**Calculated longitudinal speed of sound, Debye temperature and density of crystals of space group Pmma that contain nickel**

All longitudinal speed of sound, Debye temperature and density values in the following table come from PET-OMat-S calculations in UPET 0.3.1. The table covers 10 crystals of space group Pmma that contain nickel.

```
crystal	longitudinal speed of sound (km/s)	elastic Debye temperature (K)	density (g/cm³)
CoNiP2	6.667	495.63	6.1
FeCoNi2	5.889	486.37	8.8
MnFe2Ni3	4.924	426.77	8.4
Al2CoNi	6.168	417.32	6.0
FeNi2Pt	4.910	392.84	12.3
HfNiSi2	5.241	384.56	8.1
Ni3PdSiGe	5.432	374.92	8.4
CoNiAs2	5.242	368.14	7.9
FeNi2Au	4.432	307.98	11.8
Ni3AuSn4	3.917	234.95	9.3
```

In most cases, the crystals whose density is higher are those whose longitudinal speed of sound is lower. Not every pair fits. The longitudinal speed of sound of FeCoNi2 is higher than that of HfNiSi2 (5.889 km/s against 5.241 km/s), although the density of FeCoNi2 is higher (8.8 g/cm³ against 8.1 g/cm³).

FeNi2Pt and Ni3AuSn4 likewise go against the trend. I get 12.3 g/cm³ and 9.3 g/cm³ for the density of FeNi2Pt and Ni3AuSn4, so FeNi2Pt has the higher density. Its longitudinal speed of sound, however, is higher: 4.910 km/s for FeNi2Pt and 3.917 km/s for Ni3AuSn4. The 4 crystals that contain iron have a mean density of 10.3 g/cm³. For the others the mean is 7.6 g/cm³. No crystal in the table has a density above that of FeNi2Pt (12.3 g/cm³) or below that of Al2CoNi (6.0 g/cm³).